## Calculated density and volume per atom of crystals that contain silicon

Below are the density and volume per atom of 10 crystals that contain silicon, as calculated using PET-OMat-S+D3(BJ) in UPET 0.3.1. The mean atomic mass column comes from the formula alone and involves no calculation.

```
crystal           density (g/cm³)  mean atomic mass (u)  volume per atom (Å³)
SiS2 (P3_121)               2.458                 30.74                20.764
ZrSi2O6 (C222)              2.609                 27.04                17.211
ZrSiS4 (P2/m)               3.433                 41.26                19.957
Al2SiO5 (Cmcm)              3.604                 20.26                 9.333
Si7GeC8 (R3m)               3.624                 22.83                10.460
Zr3Si3N8 (C2)               4.724                 33.57                11.800
Zr3SiO8 (R-3m)              5.655                 35.81                10.515
HfSi2C3 (Cmc2_1)            6.391                 45.12                11.723
MoSi2 (P6_222)              6.441                 50.71                13.072
Co4Si3Ge (R3)               7.497                 49.08                10.870
```

At the top of the range for density is Co4Si3Ge, with 7.497 g/cm³. At the bottom is SiS2, with 2.458 g/cm³. There is a general tendency for the density to be higher where the mean atomic mass is higher. SiS2 and Al2SiO5 are an exception: the mean atomic mass of SiS2 is higher (30.74 u against 20.26 u), but its density of 2.458 g/cm³ is lower than that of Al2SiO5 (3.604 g/cm³). The lower density of SiS2 follows from the space its atoms occupy. Its volume per atom is 20.764 Å³, against 9.333 Å³ for Al2SiO5, which outweighs the higher mean atomic mass.